In the table that follows, each of 16 films with (110) faces is listed with its minimum direct gap, electron affinity and ionisation energy, as calculated in GPAW 26.7.0 with PBEsol+D3(BJ). The calculations were done on structures relaxed beforehand with a separate method, PBE.

```json
[
  {"crystal": "BaCl2(110)", "crystal structure": "–", "film": "10 Å, Ba at the surface", "minimum direct gap (eV)": 4.783, "electron affinity (eV)": 1.5, "ionisation energy (eV)": 6.247},
  {"crystal": "BaSrCl4(110)", "crystal structure": "–", "film": "10 Å, Sr at the surface", "minimum direct gap (eV)": 4.530, "electron affinity (eV)": 1.9, "ionisation energy (eV)": 6.400},
  {"crystal": "MgO(110)", "crystal structure": "rock salt", "film": "9.0 Å", "minimum direct gap (eV)": 2.050, "electron affinity (eV)": 2.7, "ionisation energy (eV)": 4.731},
  {"crystal": "ZnBeSe2(110)", "crystal structure": "I-42d", "film": "7.8 Å", "minimum direct gap (eV)": 2.665, "electron affinity (eV)": 3.3, "ionisation energy (eV)": 5.938},
  {"crystal": "BaPbCl4(110)", "crystal structure": "–", "film": "10 Å, Pb at the surface", "minimum direct gap (eV)": 3.697, "electron affinity (eV)": 3.4, "ionisation energy (eV)": 6.844},
  {"crystal": "Sn(110)", "crystal structure": "diamond", "film": "4.7 Å, H-capped", "minimum direct gap (eV)": 1.455, "electron affinity (eV)": 3.5, "ionisation energy (eV)": 4.824},
  {"crystal": "LiCdAs(110)", "crystal structure": "half-Heusler", "film": "6.7 Å", "minimum direct gap (eV)": 0.503, "electron affinity (eV)": 3.8, "ionisation energy (eV)": 4.353},
  {"crystal": "GaAgSe2(110)", "crystal structure": "I-42d", "film": "6.4 Å", "minimum direct gap (eV)": 1.569, "electron affinity (eV)": 4.2, "ionisation energy (eV)": 5.774},
  {"crystal": "ZnSe(110)", "crystal structure": "zinc blende", "film": "18.3 Å", "minimum direct gap (eV)": 1.429, "electron affinity (eV)": 4.3, "ionisation energy (eV)": 5.705},
  {"crystal": "HgTe(110)", "crystal structure": "–", "film": "7 Å, Te at the surface", "minimum direct gap (eV)": 0.723, "electron affinity (eV)": 4.3, "ionisation energy (eV)": 5.011},
  {"crystal": "GaP(110)", "crystal structure": "zinc blende", "film": "9.7 Å", "minimum direct gap (eV)": 1.637, "electron affinity (eV)": 4.3, "ionisation energy (eV)": 5.331},
  {"crystal": "SiS2(110)", "crystal structure": "I-42d", "film": "14.0 Å", "minimum direct gap (eV)": 2.476, "electron affinity (eV)": 4.3, "ionisation energy (eV)": 6.773},
  {"crystal": "GaN(110)", "crystal structure": "zinc blende", "film": "8.0 Å", "minimum direct gap (eV)": 1.546, "electron affinity (eV)": 4.4, "ionisation energy (eV)": 5.826},
  {"crystal": "InCuSe2(110)", "crystal structure": "I-42d", "film": "8.3 Å", "minimum direct gap (eV)": 0.573, "electron affinity (eV)": 4.5, "ionisation energy (eV)": 5.066},
  {"crystal": "Hg3TeSe2(110)", "crystal structure": "–", "film": "7 Å, Se at the surface", "minimum direct gap (eV)": 0.513, "electron affinity (eV)": 4.9, "ionisation energy (eV)": 5.424},
  {"crystal": "ZnO(110)", "crystal structure": "zinc blende", "film": "9.8 Å", "minimum direct gap (eV)": 1.094, "electron affinity (eV)": 5.0, "ionisation energy (eV)": 6.059}
]
```

The minimum direct gap and the electron affinity tend to move in opposite directions: where the minimum direct gap is larger, the electron affinity is usually smaller. GaN(110) and LiCdAs(110) go against this tendency. GaN(110) has the larger minimum direct gap (1.546 eV against 0.503 eV), yet its electron affinity is larger: 4.4 eV against 3.8 eV. Averaging the minimum direct gap over the 3 crystals that contain barium gives 4.337 eV, compared with 1.403 eV for the rest.